Calculated minimum direct gaps for crystals of space group R-3m

Listed here are 6 crystals of space group R-3m with their minimum direct gaps. These are calculated values, obtained with mTASK in VASP 6.6.1, not measurements. Before these calculations, the structures had been relaxed with another method, r2SCAN. The mean atomic mass needs no calculation of this kind, since it is fixed by the formula of each crystal.

```
crystal   mean atomic mass (u)  minimum direct gap (eV)
CdCN2                       38                    4.294
LuAl2CNO                    45                    2.182
GaSb                        96                    0.570
GaCuO2                      41                    2.593
YAl2CNO                     31                    1.866
ScAl2CNO                    23                    1.459
```

For these crystals the mean atomic mass and the minimum direct gap appear unrelated, at least in any way that is clear from the table. Of the crystals listed, CdCN2 has the largest minimum direct gap, at 4.294 eV, and GaSb has the smallest minimum direct gap, at 0.570 eV. Whether all of these crystals can be prepared is not something these calculations can answer. Some are known only from calculations.